### Crystals of space group P422 and their density and formation energy

This table gives density and formation energy for 13 crystals of space group P422. The values are not measured. They were calculated with PBEsol, using VASP 6.6.1. The column with the mean atomic mass was not calculated. It is obtained from the formula of each crystal.

| crystal | density (g/cm³) | formation energy (eV/atom) | mean atomic mass (u) |
|---|---|---|---|
| CoPtW8Si2 | 16.875 | −0.1111 | 148.41 |
| CoPdW8Si2 | 16.146 | −0.0409 | 141.02 |
| ZrHfTi2Se8 | 6.247 | −0.9472 | 83.10 |
| ZrHfGe2O8 | 7.394 | −2.6845 | 45.25 |
| TiAl8Cu2Rh | 4.411 | −0.2373 | 41.14 |
| K3NaIn4Te8 | 5.178 | −0.6422 | 101.27 |
| In8CoCuPd2 | 8.991 | −0.2064 | 104.49 |
| ZrHfGe2S8 | 4.982 | −0.8577 | 55.95 |
| CoCuW8Si2 | 16.123 | −0.0478 | 137.45 |
| Zn2Al8NiCu | 4.352 | −0.1569 | 39.07 |
| CoNiW8Si2 | 16.195 | −0.1450 | 137.04 |
| HfTi2GeO8 | 6.721 | −2.7065 | 39.57 |
| ZrHfSi2S8 | 4.493 | −0.9863 | 48.53 |

CoPtW8Si2 has the highest density, 16.875 g/cm³. Zn2Al8NiCu has the lowest, 4.352 g/cm³. As a rule of thumb for this table, the higher the mean atomic mass, the higher the density. Not every pair of crystals follows it. The tendency does not hold for K3NaIn4Te8 and ZrHfGe2O8. For K3NaIn4Te8, the mean atomic mass is 101.27 u and the density is 5.178 g/cm³. For ZrHfGe2O8, they are 45.25 u and 7.394 g/cm³. So K3NaIn4Te8 has the higher mean atomic mass but the lower density. Compare the two quantities that make up density. The mean atomic mass is larger for K3NaIn4Te8, which on its own would raise its density. The volume per atom, 32.5 Å³ for K3NaIn4Te8 against 10.2 Å³ for ZrHfGe2O8, is also larger, and this effect is stronger. That is why K3NaIn4Te8 is the less dense of the two. The mean density is 16.335 g/cm³ for the 4 crystals that contain tungsten and 5.863 g/cm³ for the crystals that do not. The series CoNiW8Si2 16.195 g/cm³, CoPdW8Si2 16.146 g/cm³, CoPtW8Si2 16.875 g/cm³ differs in one element only, which moves down a group of the periodic table. Along the series the density goes up at some steps and down at others.